A table of bulk moduli for crystals of space group Cmcm

We calculated the bulk moduli of 8 crystals of space group Cmcm with r2SCAN. The calculations used the unnamed code. The table gives the results. The column for mean atomic mass is derived from the formula rather than calculated.

```
crystal  mean atomic mass (u)  bulk modulus (GPa)
HfPt                      187                 186
LaRh                      121                  77
LuSi                      102                 101
LaNi                       99                  53
WB                         97                 360
WAlB                       74                 243
YSi                        58                  93
ScSi                       37                 107
```

WB has the highest bulk modulus, 360 GPa. LaNi has the lowest bulk modulus, 53 GPa. Here, knowing the bulk modulus says little about the mean atomic mass.